**Calculated band gap, density and mean nearest-neighbour distance of crystals that contain gallium**

The table below lists the band gap, density and mean nearest-neighbour distance of 16 crystals that contain gallium. All values were calculated with r2SCAN in the unnamed code.

```
crystal,structure,band gap (eV),density (g/cm³),mean nearest-neighbour distance (Å)
AlGaAg2O4,P-3m1,1.3,6.8,1.994
GaNi9Ge2,P-3m1,0.0,9.3,2.493
MgGaInO4,Imma,2.9,5.6,2.021
GaIn3N4,Cm,0.3,6.7,2.052
Ga3AlN4,R-3m,1.9,6.7,2.079
GaIn2B3Sb6,P3m1,0.0,5.9,2.434
Ga2InAsP2,Imm2,1.2,4.8,2.410
GaIn2As2N,P3m1,0.0,5.8,2.345
Ga2SbAs,Pmc2_1,0.3,5.4,2.508
Al2Ga3InP6,Cm,0.9,3.6,2.312
GaInN2,Pmc2_1,0.8,6.6,2.000
Lu2GaP3,P-6m2,0.0,7.1,2.702
GaInSb2,R3m,0.0,5.5,2.705
GaIn4Sb3As2,Cm,0.0,5.6,2.661
GaIn3Sb4,Cm,0.0,5.6,2.752
La2AlGaNi8,P-6m2,0.0,7.9,2.510
```

The mean nearest-neighbour distance is largest for GaIn3Sb4 (2.752 Å) and smallest for AlGaAg2O4 (1.994 Å). Looking down the table, one sees that the mean nearest-neighbour distance mostly runs opposite to the band gap: crystals with a larger band gap usually have a smaller mean nearest-neighbour distance.

Ga2SbAs is an exception to this trend: its band gap is larger than that of GaIn2As2N (0.3 eV against 0.0 eV), yet its mean nearest-neighbour distance is larger (2.508 Å against 2.345 Å). The tendency is broken again by Ga2InAsP2 and GaIn3N4. For Ga2InAsP2 we find a larger band gap than for GaIn3N4, namely 1.2 eV against 0.3 eV, and yet a mean nearest-neighbour distance of 2.410 Å, which is larger than the 2.052 Å found for GaIn3N4.